Calculations with PBE in the unnamed plane-wave code gave the volume per atom, maximum zone-centre phonon frequency without LO shift and minimum optical phonon frequency of 10 crystals of three elements, which are collected in the table. The mean atomic mass requires no calculation of the kind described here. It is fixed by the formula.

| crystal | mean atomic mass (u) | volume per atom (Å³) | max. phonon at Γ, no LO shift (cm⁻¹) | min. optical phonon at Γ (cm⁻¹) |
|---|---|---|---|---|
| SrPtAs (P6_3/mmc) | 119.2 | 24.232 | 207 | 48.29 |
| BaCaGa4 (Pmmm) | 76.0 | 26.688 | 222 | 56.20 |
| KBiS2 (R-3m) | 78.0 | 27.877 | 243 | 63.43 |
| CoRe2Si (F-43m) | 114.9 | 13.402 | 252 | 160.75 |
| In5As2P3 (R3m) | 81.7 | 27.677 | 310 | 33.00 |
| LaNi2Si2 (I4/mmm) | 62.5 | 16.446 | 324 | 92.12 |
| Na4LiF5 (I4/mmm) | 19.4 | 12.220 | 461 | −177.57 |
| Si14GePb (P-42m) | 42.1 | 21.638 | 477 | 66.28 |
| Ta3NbC4 (Pm-3m) | 85.5 | 11.229 | 598 | 145.63 |
| ZnGeN2 (Pna2_1) | 41.5 | 11.732 | 737 | 125.22 |

Among these crystals the volume per atom is largest for KBiS2 (27.877 Å³) and smallest for Ta3NbC4 (11.229 Å³). A higher maximum zone-centre phonon frequency without LO shift mostly goes together with a smaller volume per atom in this table.

Against the tendency, KBiS2 shows a higher maximum zone-centre phonon frequency without LO shift than SrPtAs (243 cm⁻¹ against 207 cm⁻¹) together with a larger volume per atom (27.877 Å³ against 24.232 Å³). A further exception concerns Si14GePb and CoRe2Si. Si14GePb has the higher maximum zone-centre phonon frequency without LO shift of the two (477 cm⁻¹ against 252 cm⁻¹), yet its volume per atom is larger than that of CoRe2Si (21.638 Å³ against 13.402 Å³). The phonon frequencies are listed below. Where a value is negative, the frequency is imaginary, which means the structure is not stable in this form.